For 8 crystals of space group R3 that contain antimony, the table gives band gap and volume per atom. The values come from PBE calculations that I run in the unnamed code. The mean atomic mass is not a calculated result. It follows from the formula alone. Keep in mind that PBE tends to give slightly larger volumes than measurements do, and therefore slightly low densities.

| crystal | band gap (eV) | mean atomic mass (u) | volume per atom (Å³) |
|---|---|---|---|
| LiNbSbHO6 | 2.515 | 31.86 | 9.88 |
| Li2NbSbO6 | 2.683 | 32.45 | 10.74 |
| Fe2RuSbO6 | 0.000 | 43.05 | 11.51 |
| KLiNbSbO6 | 2.421 | 35.67 | 12.33 |
| GaFeSb2O6 | 0.691 | 46.51 | 13.49 |
| Pt4BiSb7 | 0.000 | 153.47 | 23.83 |
| Pt4Bi3Sb5 | 0.000 | 168.00 | 24.60 |
| Pt4Bi7Sb | 0.000 | 197.08 | 26.17 |

As a rule, though not a strict one, a crystal with a higher mean atomic mass has a smaller band gap. Against this tendency, Li2NbSbO6 has a higher mean atomic mass than LiNbSbHO6 (32.45 u against 31.86 u) and yet a larger band gap (2.683 eV against 2.515 eV). The crystals that contain niobium (3 of them) have a mean band gap of 2.540 eV, the others one of 0.138 eV.